Calculated mean nearest-neighbour distance and heat capacity at 300 K of crystals of space group P-43m

Using VASP 6.6.1, PBEsol calculations were carried out for 12 crystals of space group P-43m. The table holds their calculated mean nearest-neighbour distance and heat capacity at 300 K.

| crystal | mean nearest-neighbour distance (Å) | isobaric heat capacity at 300 K (J/(K·mol of atoms)) |
|---|---|---|
| Ga3BN4 | 1.746 | 16 |
| Zn4SO3 | 2.036 | 21 |
| Zn4SeO3 | 2.060 | 22 |
| Zn4TeO3 | 2.103 | 22 |
| Al4As3N | 2.162 | 21 |
| Li4Zn4PN3 | 2.180 | 21 |
| Si7Sn | 2.395 | 21 |
| NbCu3Se4 | 2.432 | 24 |
| GaIn3P4 | 2.443 | 23 |
| Be3HgTe4 | 2.504 | 22 |
| Zn3HgTe4 | 2.659 | 24 |
| ZnCd3Te4 | 2.708 | 24 |

Crystals with a larger mean nearest-neighbour distance mostly had a higher heat capacity at 300 K as well. An exception appeared between Si7Sn and Zn4SeO3. The mean nearest-neighbour distance was 2.395 Å for Si7Sn and 2.060 Å for Zn4SeO3, but the heat capacity at 300 K was 21 J/(K·mol of atoms) and 22 J/(K·mol of atoms), so the heat capacity at 300 K of Si7Sn was lower. Down one group of the periodic table, the mean nearest-neighbour distance rose steadily: Zn4SO3 2.036 Å, Zn4SeO3 2.060 Å, Zn4TeO3 2.103 Å.